The following table holds calculated values. It gives the minimum direct gaps for 10 crystals of space group P3m1 that contain tellurium. The calculations used LDA (VWN) in FLEUR. All structures had already been relaxed with PBEsol. This is a different method from the one used for the values. The mean atomic mass is not a result of the calculations. It follows from the formula of each crystal.

```
crystal	mean atomic mass (u)	minimum direct gap (eV)
MgZn2Te3	89.6	1.177
MgZnTe2	86.2	1.149
CdPbTeS	119.8	0.964
Mg3CdTeS3	51.1	0.777
CdSnTeS	97.7	0.756
ZnCd2Te3	112.2	0.513
MgCdTeS	74.1	0.455
Zn2CdTeSe2	88.1	0.368
Zn2TeSe	84.3	0.354
Cd4Te3Se	113.9	0.179
```

MgZn2Te3 has the largest minimum direct gap in the table, at 1.177 eV. Cd4Te3Se has the smallest, at 0.179 eV. The mean atomic mass does not follow the minimum direct gap in any clear way here. 3 crystals in the table contain selenium. Their mean minimum direct gap is 0.300 eV. The mean for the other crystals is 0.827 eV.